Computed minimum direct gaps of crystals of four elements

This table gives the minimum direct gaps of 10 crystals of four elements. The values come from HSE06 calculations run in VASP. Atomic positions and cells were relaxed beforehand with rev-vdW-DF2. The column with the mean atomic mass comes from the formula alone.

| crystal | minimum direct gap (eV) | mean atomic mass (u) |
|---|---|---|
| W3MoSe3S5 (P3m1) | 1.621 | 87.1 |
| Ge2Sb2Se2S3 (P3m1) | 0.545 | 71.4 |
| AlBCO (P3m1) | 3.009 | 16.5 |
| MgSi2GeO6 (R3) | 4.587 | 24.9 |
| Pb2SbAsTe5 (P3m1) | 0.492 | 138.8 |
| GaTlTeSe (Cm) | 0.569 | 120.2 |
| WMoTe2Se2 (P-6m2) | 0.716 | 115.5 |
| Ge2BiSbS5 (P3m1) | 0.857 | 70.7 |
| GeBiSbTe4 (R3m) | 0.667 | 130.5 |
| W3MoTe2Se6 (P-6m2) | 0.861 | 114.7 |

- The largest minimum direct gap in the table belongs to MgSi2GeO6, at 4.587 eV. The smallest belongs to Pb2SbAsTe5, at 0.492 eV.
- Crystals with a larger minimum direct gap mostly have a lower mean atomic mass. This is a tendency, and exceptions occur.
- WMoTe2Se2 and Ge2Sb2Se2S3 go against this tendency. WMoTe2Se2 has the larger minimum direct gap of the two (0.716 eV against 0.545 eV). Yet its mean atomic mass is higher (115.5 u against 71.4 u).
- The 5 crystals that contain tellurium have a mean minimum direct gap of 0.661 eV. The other crystals have a mean of 2.124 eV.

Calculations of this kind do not show whether all of these crystals can be made. Some of them exist only on paper.